**Computed density and lattice parameter a in crystals of space group P222_1**

For this exercise I calculated the density and lattice parameter a of 10 crystals of space group P222_1 with HSE06, running VASP 6.6.1, and collected the results in the table below. The mean atomic mass in the table is not a result of the calculations. It follows from the formula alone.

\begin{tabular}{lrrr}
\hline
crystal & density (g/cm³) & mean atomic mass (u) & a (Å) \\
\hline
ScInAu2S4 & 5.72 & 85.2 & 5.8293 \\
AlGaCu2Se4 & 5.10 & 67.5 & 5.6356 \\
CaMgPb2P4 & 4.40 & 75.3 & 6.2294 \\
AlGaAg2S4 & 4.25 & 55.1 & 5.7506 \\
ScInAg2S4 & 4.25 & 63.0 & 5.8765 \\
ScInCu2S4 & 4.03 & 51.9 & 5.5210 \\
Sc2CuAgS4 & 3.56 & 48.7 & 5.6140 \\
GeSnS4 & 3.28 & 53.3 & 5.8606 \\
SiGeO4 & 2.88 & 27.5 & 5.0448 \\
Li2ScInS4 & 2.74 & 37.7 & 5.7018 \\
\hline
\end{tabular}

As a rule, where the mean atomic mass is higher, the lattice parameter a is larger too. Not every pair fits. The lattice parameter a of AlGaCu2Se4 is smaller than that of GeSnS4 (5.6356 Å against 5.8606 Å), although the mean atomic mass of AlGaCu2Se4 is higher (67.5 u against 53.3 u). ScInAu2S4 and ScInAg2S4 likewise go against the trend. I get 85.2 u and 63.0 u for the mean atomic mass of ScInAu2S4 and ScInAg2S4, so ScInAu2S4 has the higher mean atomic mass. Its lattice parameter a, however, is smaller: 5.8293 Å for ScInAu2S4 and 5.8765 Å for ScInAg2S4.